Below, the maximum gap near the Fermi level and defect formation energy are listed for 11 point defects in crystals that contain mercury. These values were obtained from calculations with PBEsol in VASP.

```
crystal      crystal structure                                                               defect  max. gap near the Fermi level (eV)  defect formation energy (eV)
Zn2CdHg2Te5               Imm2                           Zn vacancy (site 1 of 2), cell of 29 atoms                                 0.2                          2.07
Zn3Hg2S5                   R3m                    Hg-on-Zn antisite (site 3 of 3), cell of 30 atoms                                 0.3                          1.28
HgZnTe2                  P-4m2                                         Zn vacancy, cell of 31 atoms                                 0.2                          1.86
In2HgTe4                   I-4                                    Ne interstitial, cell of 36 atoms                                 0.4                          0.97
MgHgTe2                    R3m                                    Hg interstitial, cell of 29 atoms                                 0.3                          0.89
CdHgSeS                    R3m  S vacancy, −3% biaxial strain in the (0001) plane, cell of 27 atoms                                 0.7                          1.52
Zn2BeHgTe4                  Pm                                    Te interstitial, cell of 33 atoms                                 0.8                          1.43
ZnCdHg2S4                 Amm2                                    Li interstitial, cell of 33 atoms                                 0.3                         -0.76
Zn3HgTe2Se2               Pmm2                 Te vacancy (next to 2 Hg and 2 Zn), cell of 31 atoms                                 1.0                          1.37
MgHgS2                     R3m                  S vacancy (next to 1 Hg and 3 Mg), cell of 27 atoms                                 1.1                          2.48
BaHg2Si2Se7                 Pc                                    Ba interstitial, cell of 25 atoms                                 0.8                         -2.88
```

No clear relation between the maximum gap near the Fermi level and the defect formation energy can be seen in this table. The defect formation energy is highest for the S vacancy in MgHgS2 (2.48 eV) and lowest for the Ba interstitial in BaHg2Si2Se7 (-2.88 eV). The defect energies are for neutral defects, with atoms exchanged with the pure elements.